**Results for films with (11-20) faces: mean nearest-neighbour distance, surface energy and maximum atomic spin moment**

Below: mean nearest-neighbour distance, surface energy and maximum atomic spin moment for 7 films with (11-20) faces, as calculated with PBEsol in Quantum ESPRESSO 7.5.

| crystal | crystal structure | film | mean nearest-neighbour distance (Å) | surface energy (J/m²) | max. spin moment of an atom (μB) |
|---|---|---|---|---|---|
| MnTe(11-20) | wurtzite | 6.6 Å | 2.662 | 0.37 | 4.3 |
| CrTe(11-20) | NiAs type | 6.1 Å | 2.695 | 0.71 | 3.4 |
| Sc2V(11-20) | P-6m2 | 7.0 Å | 2.761 | 1.62 | 2.1 |
| MgNiO2(11-20) | R-3m | 7.4 Å | 1.999 | 1.96 | 1.5 |
| FePd(11-20) | R-3m | 8.0 Å | 2.532 | 2.02 | 3.0 |
| FeCo(11-20) | R-3m | 8.7 Å | 2.405 | 2.76 | 2.9 |
| TaVN2(11-20) | P-6m2 | 5.7 Å | 1.992 | 3.25 | 0.5 |

Of the crystals in the table, Sc2V(11-20) had the largest mean nearest-neighbour distance (2.761 Å) and TaVN2(11-20) the smallest mean nearest-neighbour distance (1.992 Å). In most cases, a crystal with a higher surface energy showed a smaller mean nearest-neighbour distance. Against this tendency, the mean nearest-neighbour distance of Sc2V(11-20) (2.761 Å) was larger than that of MnTe(11-20) (2.662 Å), even though Sc2V(11-20) had the higher surface energy (1.62 J/m² against 0.37 J/m²).